**Band gap and effective hole mass for a set of crystals of space group C2/m**

For 7 crystals of space group C2/m, the band gap and effective hole mass were calculated with rev-vdW-DF2 using CP2K 2026.2. The results are collected in the following table. The structures used here are those obtained from a relaxation with PBE.

| crystal | band gap (eV) | hole mass (mₑ) |
|---|---|---|
| YAl5N6 | 1.809 | 0.503 |
| Y2InN3 | 1.567 | 0.830 |
| AgPS3 | 1.238 | 1.265 |
| Ge3SnO8 | 0.914 | 1.440 |
| TiGe3O8 | 1.641 | 1.543 |
| HfGe3O8 | 1.637 | 1.581 |
| KPS3 | 1.779 | 1.857 |

Within this set, the band gap shows no evident dependence on the effective hole mass. Of the crystals in the table, YAl5N6 has the largest band gap (1.809 eV) and Ge3SnO8 the smallest (0.914 eV).